Computed distance to the site's neighbours and substitution energy for carbon-doped crystals

Below are 14 carbon-doped crystals. For each one the table gives the distance to the site's neighbours and substitution energy, as calculated with PBEsol in VASP.

| crystal | crystal structure | defect | mean distance to neighbours (Å) | substitution energy (eV) |
|---|---|---|---|---|
| KN3 | I4/mcm | C-doped, +1.5% biaxial strain in the (001) plane, cell of 32 atoms | 2.57 | 2.23 |
| ZnTe | zinc blende | C-doped, cell of 32 atoms | 2.41 | 5.34 |
| Zr2Hf2N3 | R3m | C-doped, cell of 28 atoms | 2.25 | 1.80 |
| TaNbN2 | Pmm2 | C-doped, cell of 24 atoms | 2.22 | 1.89 |
| MgSnN2 | P-6m2 | C-doped, cell of 32 atoms | 2.21 | 4.07 |
| HfO2 | P4_2/mnm | C-doped, cell of 24 atoms | 2.20 | 9.62 |
| Sc3Ga2N5 | C2/m | C-doped, cell of 30 atoms | 2.20 | 3.60 |
| InN | wurtzite | C-doped, cell of 36 atoms | 2.16 | 3.27 |
| TiMoN2 | P-3m1 | C-doped, cell of 36 atoms | 2.15 | 2.07 |
| Sc2Al3GaN6 | Amm2 | C-doped, cell of 24 atoms | 2.13 | 4.13 |
| TiN | NiAs type | C-doped, cell of 36 atoms | 2.10 | 2.31 |
| Ge3Sn3N8 | R3 | C-doped, cell of 28 atoms | 2.03 | 3.01 |
| V3Ga3N8 | P-6 | C-doped, cell of 28 atoms | 1.91 | 3.21 |
| Al2B3As5 | R3m | C-doped, cell of 30 atoms | 1.80 | 2.06 |

There is no obvious link between distance to the site's neighbours and substitution energy among these crystals.

Defects are treated as neutral, with energies taken relative to the pure elements as the source and sink of atoms.